**The bulk modulus and mean nearest-neighbour distance of crystals of three elements**

The values in the table were not taken from experiment but calculated with MACE-MPA-0 in MACE: they gave the bulk modulus and mean nearest-neighbour distance of 11 crystals of three elements.

```
crystal,bulk modulus (GPa),mean nearest-neighbour distance (Å)
La2Se2S (P-6m2),49.20,2.920
In2SbAs (P4/nmm),51.70,2.840
ScCoPd (Imma),115.07,2.628
ZnNi2Pt3 (C2/m),201.48,2.625
Nb6SiAs (Pm-3),187.57,2.616
Al2GaCu2 (P3m1),96.79,2.475
AlGa2P3 (P3m1),84.89,2.384
AlGa2P3 (Imm2),85.13,2.380
BaPdO2 (P4/mmm),84.28,2.267
Ge2N2O (Imm2),75.19,1.807
WPO5 (P4/nmm),108.22,1.633
```

Of all entries, ZnNi2Pt3 had the highest bulk modulus (201.48 GPa) and La2Se2S the lowest bulk modulus (49.20 GPa). The mean nearest-neighbour distance did not follow the bulk modulus in any clear way here.